## Results for crystals of space group Fmm2: band gap and formation energy

The following table lists 10 crystals of space group Fmm2 together with their band gap and formation energy, values that were obtained from rev-vdW-DF2 calculations carried out in Quantum ESPRESSO. Whereas the other quantities were calculated, the mean atomic mass is obtained directly from the formula of each crystal.

```
crystal,band gap (eV),formation energy (eV/atom),mean atomic mass (u)
AlB2P3,0.00,0.12,24
Sn8SeS7,0.40,-0.57,78
B8AsN7,1.78,-0.76,16
B2SbN3,0.00,-0.19,31
AlB2Sb3,0.00,0.79,69
B8PN7,2.10,-0.93,13
AlB2As3,0.00,0.43,46
B8SbN7,0.69,-0.42,19
Pb8SeS7,1.03,-0.62,123
BN,3.39,-1.36,12
```

As a rough tendency, rather than a strict rule, the band gap is smaller for those crystals whose formation energy is higher. An exception can be seen in B8SbN7 compared with Sn8SeS7, since B8SbN7 has a higher formation energy (−0.42 eV/atom as opposed to −0.57 eV/atom) but a larger band gap (0.69 eV as opposed to 0.40 eV).